## Elastic constant C13, formation energy and elastic constant C44 of crystals of space group R-3m

This entry collects calculated values of the elastic constant C13, formation energy and elastic constant C44 for 11 crystals of space group R-3m. All calculations were carried out in UPET 0.3.1 at the PET-OMat-S level.

| crystal | C13 (GPa) | formation energy (eV/atom) | C44 (GPa) |
|---|---|---|---|
| NbCu | 94 | 0.26 | 41.81 |
| Nb2Ru3N5 | 240 | 0.04 | 60.05 |
| SnSb2Te2Se2 | 37 | -0.12 | 25.86 |
| Ti2VMn4W | 159 | -0.30 | 119.51 |
| TiPbN2 | 75 | -0.43 | 58.26 |
| Cd4SnSe3S2 | 43 | -0.47 | 27.57 |
| Al4CoRh | 95 | -0.49 | 31.52 |
| Zr2Nb2CrC5 | 143 | -0.52 | 175.41 |
| Mg3ZnC4N8 | 60 | -0.55 | 8.01 |
| Nb5CN4 | 231 | -0.85 | 140.29 |
| Ba2PI | 16 | -1.50 | 13.18 |

The highest formation energy in the table belongs to NbCu (0.26 eV/atom), the lowest to Ba2PI (-1.50 eV/atom). No consistent relation between the elastic constant C13 and the formation energy can be seen in these data.